Data on effective hole mass and formation energy for crystals of four elements

Values of effective hole mass and formation energy are given for 9 crystals of four elements. All were calculated with rSCAN in VASP 6.6.1.

| crystal | hole mass (mₑ) | formation energy (eV/atom) |
|---|---|---|
| Al4Bi2SbAs (P-42m) | 0.11 | -0.182 |
| ZnCdSeS (P3m1) | 0.39 | -0.806 |
| Mg2Cd2SeS3 (Amm2) | 0.52 | -1.190 |
| NaLaTi2S6 (Amm2) | 0.59 | -1.608 |
| Ti4PdPt3Sn4 (P-43m) | 0.75 | -0.854 |
| Ta4Fe4Bi3Sb (P-43m) | 0.93 | 0.139 |
| GaInBi2O6 (P-6m2) | 1.31 | -1.573 |
| Si2GeSnO8 (Immm) | 1.34 | -2.322 |
| MgTaVO6 (Cm) | 2.10 | -2.887 |

Across the table, the effective hole mass ranges from 0.11 mₑ for Al4Bi2SbAs to 2.10 mₑ for MgTaVO6. Crystals with a higher formation energy tend to have a smaller effective hole mass. The tendency does not hold in every case. Compare Ta4Fe4Bi3Sb and Mg2Cd2SeS3: the former has the higher formation energy (0.139 eV/atom against -1.190 eV/atom), but its effective hole mass is larger (0.93 mₑ against 0.52 mₑ). Averaged over the 3 crystals that contain oxygen, the effective hole mass is 1.58 mₑ. Over the others it is 0.55 mₑ.